## Surface energy, mean nearest-neighbour distance, electron affinity and band gap for films with (010) faces

Covered here: 8 films with (010) faces, each with its surface energy, mean nearest-neighbour distance, electron affinity and band gap as calculated by r2SCAN in VASP.

```
crystal	crystal structure	film	surface energy (J/m²)	mean nearest-neighbour distance (Å)	electron affinity (eV)	band gap (eV)
Pb4Te2SeS(010)	C2/m	11.0 Å	0.43	2.946	4.1	0.48
Ga2In2SbAs3(010)	Cm	6.3 Å	0.53	2.534	4.6	0.50
SrSO3(010)	P2_1/m	5.3 Å	0.62	1.720	1.3	4.79
GaAlAs2(010)	Cm	8.0 Å	0.70	2.421	3.7	1.92
Ga3InAs2P2(010)	Cm	6.0 Å	0.79	2.386	4.7	0.67
ZrHfO4(010)	Pc	5.2 Å	1.34	1.995	3.2	4.42
SiGeO4(010)	Pc	21.2 Å	1.67	1.646	4.8	3.53
AlGaIn4N6(010)	Cm	5.1 Å	1.74	1.982	4.4	0.55
```

Crystals with a larger band gap mostly have a smaller mean nearest-neighbour distance, though there are exceptions. Consider GaAlAs2(010) and AlGaIn4N6(010). Although the band gap of GaAlAs2(010) is larger (1.92 eV against 0.55 eV), its mean nearest-neighbour distance is larger: 2.421 Å against 1.982 Å. Splitting the table, the 3 crystals that contain oxygen average 4.25 eV in band gap, while the others average 0.82 eV.